Calculations with PBEsol, performed in GPAW, provide the Poisson's ratios of the 12 crystals that contain indium shown below. The chemical formula fixes the mean atomic mass, so this quantity requires no calculation.

| crystal | structure | Poisson's ratio | mean atomic mass (u) |
|---|---|---|---|
| AlInSbP | P3m1 | 0.29 | 74 |
| MnInBr3 | R3m | 0.31 | 82 |
| Al2InAsP2 | Imm2 | 0.28 | 51 |
| In4Pt | Im-3m | 0.30 | 131 |
| Sc5InN6 | P4/mmm | 0.21 | 35 |
| InCuPb2 | P4/mmm | 0.42 | 148 |
| AlInO3 | cubic perovskite | 0.30 | 38 |
| InSb | rock salt | 0.39 | 118 |
| Al5InN6 | P4/mmm | 0.20 | 28 |
| ZnInAgTe3 | Cm | 0.34 | 112 |
| In2Au | antifluorite | 0.36 | 142 |
| Ga5InAs6 | P3m1 | 0.27 | 76 |

A higher Poisson's ratio tends to go with a higher mean atomic mass, although the relation is not strict. Compared with Ga5InAs6, AlInO3 has a higher Poisson's ratio (0.30 versus 0.27) but a lower mean atomic mass (38 u versus 76 u), contrary to the general pattern. In the case of ZnInAgTe3 and In4Pt, too, the expected relation does not hold. The Poisson's ratio of ZnInAgTe3 is higher (0.34 versus 0.30 for In4Pt), but the mean atomic mass of ZnInAgTe3 is lower (112 u versus 131 u). Among these crystals, InCuPb2 shows the highest Poisson's ratio (0.42), while Al5InN6 shows the lowest (0.20). A mean Poisson's ratio of 0.27 is found for the 4 crystals that contain aluminium, against 0.33 for all others in the table.